## Sheets that contain indium: mean nearest-neighbour distance and minimum direct gap

Listed below are 8 sheets that contain indium with their mean nearest-neighbour distance and minimum direct gap. These are calculated values, obtained with MS2 in GPAW.

| crystal | mean nearest-neighbour distance (Å) | minimum direct gap (eV) |
|---|---|---|
| InGeBiTe4 | 2.927 | 0.869 |
| ScInTeSe2 | 2.756 | 1.282 |
| InSbSe3 | 2.752 | 1.379 |
| GaIn3Te4 | 2.714 | 1.747 |
| GaInTe2 | 2.673 | 1.685 |
| GaIn3Se4 | 2.571 | 2.067 |
| GaInSe2 | 2.555 | 2.109 |
| GaIn3S4 | 2.452 | 2.379 |

There is a general tendency for the minimum direct gap to be smaller where the mean nearest-neighbour distance is larger. This does not hold for GaIn3Te4 and GaInTe2. The mean nearest-neighbour distance of GaIn3Te4 is larger, at 2.714 Å against 2.673 Å, but its minimum direct gap is larger, at 1.747 eV against 1.685 eV. Of the crystals in the table, 5 contain gallium. Their mean minimum direct gap is 1.997 eV, while that of the others is 1.177 eV.